## Table of change in volume per atom and substitution energy for point defects in crystals that contain gold

I used SevenNet 0.13.0 with SevenNet-0 to calculate the change in volume per atom and substitution energy of 9 point defects in crystals that contain gold, and the table lists the results.

| crystal | crystal structure | defect | change in volume (%) | substitution energy (eV) |
|---|---|---|---|---|
| InAgAu3 | P3m1 | Sn-doped, cell of 30 atoms | 0.3 | 0.1 |
| AuSn | NiAs type | Na-doped, cell of 32 atoms | -0.1 | -0.6 |
| KAuF4 | I4/mcm | O-doped, cell of 24 atoms | -0.3 | 2.6 |
| Sr2AlGa3Au4 | C222 | Pd-doped, cell of 30 atoms | -0.5 | -0.4 |
| LaAl3Au | I4mm | Si-doped, cell of 25 atoms | -0.6 | 0.1 |
| Al2Au | antifluorite | Cu-doped, cell of 48 atoms | -0.8 | 0.8 |
| Al2CuAu | P2_1/m | Pd-doped, cell of 32 atoms | -0.9 | -0.9 |
| Nb3Au2 | I4/mmm | Cu-doped, cell of 25 atoms | -1.3 | 0.3 |
| Au5Sn | R32 | Fe-doped, cell of 24 atoms | -2.8 | 1.0 |

The change in volume per atom is largest for Sn-doped InAgAu3 and smallest for Fe-doped Au5Sn, with values of 0.3 % and -2.8 %. No clear trend links the substitution energies in the table to the changes in volume per atom.